## Films with (11-20) faces: band gap, ionisation energy and electron affinity

For each of 10 films with (11-20) faces, the table gives the band gap, ionisation energy and electron affinity as calculated with PBEsol in the unnamed plane-wave code.

| crystal | crystal structure | film | band gap (eV) | ionisation energy (eV) | electron affinity (eV) |
|---|---|---|---|---|---|
| CuScO2(11-20) | – | 10 Å, Sc at the surface | 2.3 | 4.3 | 2.0 |
| Al2In3As5(11-20) | R3m | 4.2 Å | 1.7 | 5.3 | 3.7 |
| AlInSbP(11-20) | R3m | 4.2 Å | 1.6 | 5.4 | 3.7 |
| RbGaSbH(11-20) | P3m1 | 6.5 Å | 1.1 | 3.9 | 2.8 |
| Ga3In2As5(11-20) | R3m | 8.3 Å | 1.0 | 5.0 | 4.0 |
| NaBiO3(11-20) | R-3 | 11.2 Å | 0.9 | 6.9 | 6.0 |
| GaInSbAs(11-20) | P3m1 | 10.7 Å | 0.8 | 4.8 | 4.1 |
| ZnCd2HgO4(11-20) | P3m1 | 8.7 Å | 0.6 | 5.7 | 5.1 |
| Al2InAsP2(11-20) | P3m1 | 6.0 Å | 0.5 | 5.5 | 5.0 |
| InCuO2(11-20) | R-3m | 9.9 Å | 0.3 | 4.6 | 4.3 |

The band gap ranges from 0.3 eV for InCuO2(11-20) to 2.3 eV for CuScO2(11-20). There is a general tendency for a larger band gap to be accompanied by a smaller electron affinity. Compare NaBiO3(11-20) with InCuO2(11-20): the band gap is 0.9 eV for NaBiO3(11-20) and 0.3 eV for InCuO2(11-20), so larger for NaBiO3(11-20), whereas the electron affinity of NaBiO3(11-20), 6.0 eV, is larger than that of InCuO2(11-20), 4.3 eV.